### Calculated transverse speed of sound, lattice parameter a and minimum optical phonon frequency of crystals of space group F-43m

The table below listed the transverse speed of sound, lattice parameter a and minimum optical phonon frequency of 6 crystals of space group F-43m, all calculated with vdW-DF-cx in SIESTA.

| crystal | transverse speed of sound (km/s) | a (Å) | min. optical phonon at Γ (cm⁻¹) |
|---|---|---|---|
| LiTiAlPd | 3.72 | 6.13 | 207 |
| Li2InNi | 2.37 | 6.20 | 155 |
| LiHfAlPd | 2.91 | 6.30 | 166 |
| LiZrAlPd | 3.43 | 6.34 | 190 |
| LiMgPtSn | 2.25 | 6.49 | 119 |
| LiMgPdSn | 2.49 | 6.50 | 125 |

In this set, the transverse speed of sound ranged from 2.25 km/s for LiMgPtSn to 3.72 km/s for LiTiAlPd. As a rule, though not without exceptions, the crystals with the higher transverse speed of sound were also those with the higher minimum optical phonon frequency. For LiMgPdSn compared with Li2InNi, the tendency was reversed. The transverse speed of sound was 2.49 km/s against 2.37 km/s, while the minimum optical phonon frequency was 125 cm⁻¹ against 155 cm⁻¹, so LiMgPdSn had the higher transverse speed of sound and still the lower minimum optical phonon frequency. The values LiTiAlPd 3.72 km/s, LiZrAlPd 3.43 km/s, LiHfAlPd 2.91 km/s showed the transverse speed of sound falling at each step as one element was taken further down its group.

The calculations said nothing about whether every one of these crystals can be synthesised. Some are known only as predictions.